Lattice parameter a and formation energy for a set of crystals of space group Pmm2 that contain ruthenium

For 8 crystals of space group Pmm2 that contain ruthenium, lattice parameter a and formation energy were calculated with the unnamed plane-wave code at the PBEsol level, and the results are collected below. Calculations of this kind do not show whether all of these crystals can be made, and some exist only on paper.

```
crystal      a (Å)  formation energy (eV/atom)
TiCoIrRuSi8  3.873                      -0.462
Ni6PtRu      4.129                       0.046
RuPbBi2O6    3.949                      -0.914
CoPtIrRuSi8  3.857                      -0.508
Ta2NbRuN4    2.934                      -0.824
RuOsB4       2.857                      -0.285
CoNiIrRuSi8  3.833                      -0.493
AlCuRu2      2.746                      -0.052
```

Here, formation energy seems unrelated to lattice parameter a.